For 11 films with (0001) faces, the work function, density of states near the Fermi level and mean nearest-neighbour distance were computed with PBE. The program used was VASP 6.6.1. The table summarises the results.

\begin{tabular}{lrrrrr}
\hline
crystal & crystal structure & film & work function (eV) & DOS within 0.2 eV of the Fermi level (states/eV per atom) & mean nearest-neighbour distance (Å) \\
\hline
Ag(0001) & hcp & 14.4 Å & 4.41 & 0.304 & 2.923 \\
Cu5Au2(0001) & – & 15 Å, Au at the surface & 4.98 & 0.304 & 2.564 \\
Au(0001) & hcp & 21.9 Å & 5.19 & 0.320 & 2.922 \\
MgAl2(0001) & CdI2 type & 7.2 Å & 4.08 & 0.612 & 2.984 \\
Hf(0001) & hcp & 22.7 Å & 4.37 & 1.010 & 3.063 \\
Ag2Rh(0001) & – & 14 Å, Rh at the surface & 5.31 & 1.027 & 2.858 \\
Hf3Sb(0001) & P6\_3/mmc & 5.2 Å & 4.01 & 1.121 & 2.996 \\
Zr(0001) & hcp & 5.2 Å & 4.05 & 1.730 & 2.958 \\
NbCo3(0001) & P6\_3/mmc & 6.2 Å & 4.92 & 1.892 & 2.491 \\
Ti(0001) & hcp & 4.6 Å & 4.23 & 2.068 & 2.661 \\
Sm(0001) & R-3m & 6.1 Å & 2.89 & 7.375 & 3.673 \\
\hline
\end{tabular}

Broadly speaking, the mean nearest-neighbour distance decreases as the work function increases in this set, so that a larger work function generally means a smaller mean nearest-neighbour distance. The tendency does not hold for every pair. Compare Hf(0001) and Zr(0001): Hf(0001) has the larger work function (4.37 eV against 4.05 eV), while its mean nearest-neighbour distance is larger (3.063 Å against 2.958 Å). Of the crystals in the table, Ag2Rh(0001) has the largest work function, 5.31 eV, and Sm(0001) has the smallest, 2.89 eV.